**Sheets that contain tin: minimum direct gap and in-plane Young's modulus**

Calculations with PBE in CP2K gave the minimum direct gap and in-plane Young's modulus of 7 sheets that contain tin. The table below shows the results.

| crystal | minimum direct gap (eV) | in-plane Young's modulus (N/m) |
|---|---|---|
| ZrSnS4 | 0.751 | 57.97 |
| SnBiSbSe4 | 0.897 | 84.30 |
| SnPbSe2 | 1.100 | 47.86 |
| SnIBr | 2.645 | 14.80 |
| CdSnO2 | 2.668 | 19.60 |
| CdSnCl6 | 2.743 | 13.14 |
| SnCl2 | 3.155 | 16.16 |

Most crystals with a higher in-plane Young's modulus show a smaller minimum direct gap. The tendency does not hold for SnBiSbSe4 and ZrSnS4. The in-plane Young's modulus of SnBiSbSe4 is higher: 84.30 N/m against 57.97 N/m. But its minimum direct gap is larger: 0.897 eV against 0.751 eV. SnCl2 has the largest minimum direct gap in the table (3.155 eV). The smallest belongs to ZrSnS4 (0.751 eV).